## Computed Debye temperature and shear modulus across crystals of three elements

The table below lists the Debye temperature and shear modulus of 11 crystals of three elements, calculated with PBE in the unnamed plane-wave code. The column for mean atomic mass follows from each formula and is not an output of the calculations.

<table>
<tr><th>crystal</th><th>structure</th><th>elastic Debye temperature (K)</th><th>mean atomic mass (u)</th><th>shear modulus (GPa)</th></tr>
<tr><td>RbLi2Au3</td><td>P-3m1</td><td>141</td><td>115</td><td>12</td></tr>
<tr><td>Cd2TeS</td><td>P3m1</td><td>174</td><td>96</td><td>14</td></tr>
<tr><td>SrCd3O4</td><td>Pm-3m</td><td>368</td><td>61</td><td>51</td></tr>
<tr><td>Ga3AsP2</td><td>P3m1</td><td>388</td><td>58</td><td>48</td></tr>
<tr><td>AlIn5N6</td><td>P31m</td><td>421</td><td>57</td><td>62</td></tr>
<tr><td>GaInN2</td><td>Cm</td><td>464</td><td>53</td><td>72</td></tr>
<tr><td>CaNbO3</td><td>cubic perovskite</td><td>528</td><td>36</td><td>64</td></tr>
<tr><td>YSc4N5</td><td>I4/mmm</td><td>793</td><td>34</td><td>142</td></tr>
<tr><td>AlCuO2</td><td>P6_3/mmc</td><td>614</td><td>31</td><td>80</td></tr>
<tr><td>Ti2MnB6</td><td>R-3m</td><td>1057</td><td>24</td><td>205</td></tr>
<tr><td>Si3GeO8</td><td>C2</td><td>469</td><td>24</td><td>34</td></tr>
</table>

Shear modulus ranges from 12 GPa for RbLi2Au3 up to 205 GPa for Ti2MnB6. Shear modulus and Debye temperature tend to rise together here, with some exceptions. Against the tendency, SrCd3O4 shows a higher shear modulus than Si3GeO8 (51 GPa vs. 34 GPa), while its Debye temperature is lower (368 K vs. 469 K).